Minimum optical phonon frequency, Young's modulus, bulk modulus and elastic constant C44 of crystals that contain chromium

Here we compare minimum optical phonon frequency, Young's modulus, bulk modulus and elastic constant C44 for 10 crystals that contain chromium. The values come from calculations with PET-OMat-S, run in UPET 0.3.1.

| crystal | min. optical phonon at Γ (cm⁻¹) | Young's modulus (GPa) | bulk modulus (GPa) | C44 (GPa) |
|---|---|---|---|---|
| Zr2Ta3CrN6 (P3m1) | 63.9 | 352 | 256.2 | 162.1 |
| CrCoO3 (R3c) | 239.7 | 291 | 194.3 | 140.8 |
| Zr2CrB2 (P4/mbm) | 110.7 | 277 | 170.8 | 137.5 |
| V3CrO6 (R3) | 218.3 | 212 | 193.2 | 90.1 |
| CrFeN2 (P-4m2) | 184.3 | 124 | 198.1 | 54.9 |
| HfCrN2 (P3m1) | 121.5 | 127 | 130.9 | 46.7 |
| CrRuN2 (P3m1) | 78.8 | 95 | 208.8 | 30.1 |
| CrCdTeSe (R3m) | 31.5 | 25 | 40.6 | 7.5 |
| Rb4CrPtF12 (R-3m) | 29.3 | 17 | 15.6 | 6.0 |
| LaLuCrGa6 (F-43m) | 58.2 | 46 | 77.6 | 3.1 |

Young's modulus and minimum optical phonon frequency tend to move together. Where the Young's modulus is higher, the minimum optical phonon frequency is mostly higher. One exception is Zr2Ta3CrN6 compared with CrFeN2. The Young's modulus of Zr2Ta3CrN6 is higher (352 GPa against 124 GPa). Its minimum optical phonon frequency, 63.9 cm⁻¹, is still lower than the 184.3 cm⁻¹ of CrFeN2. Of all the crystals here, CrCoO3 has the highest minimum optical phonon frequency. Its value is 239.7 cm⁻¹. The lowest minimum optical phonon frequency is that of Rb4CrPtF12, 29.3 cm⁻¹.